Bulk modulus, shear modulus and Debye temperature for a set of crystals that contain mercury

For 7 crystals that contain mercury, the bulk modulus, shear modulus and Debye temperature were calculated with PBE+D3(BJ) using VASP 6.6.1, and the results are collected in the table below.

```
crystal      structure  bulk modulus (GPa)  shear modulus (GPa)  elastic Debye temperature (K)
HgPb2TeS2         P3m1                26.8                    7                            106
MgHgS2            P3m1                57.9                   15                            204
ZnHgS2            P3m1                63.4                   21                            219
Hg3SeS2             C2                24.6                   14                            148
HgSe       zinc blende                48.4                   13                            137
SrHgPBr           Pmm2                24.4                   13                            162
HgSe          wurtzite                47.8                   12                            134
```

Of the crystals in the table, ZnHgS2 has the highest Debye temperature (219 K) and HgPb2TeS2 the lowest (106 K). A tendency can be observed for the Debye temperature to be higher in crystals whose shear modulus is higher, though not without exceptions. Hg3SeS2 departs from this tendency: its shear modulus is higher than that of SrHgPBr (14 GPa against 13 GPa), yet its Debye temperature is lower (148 K against 162 K).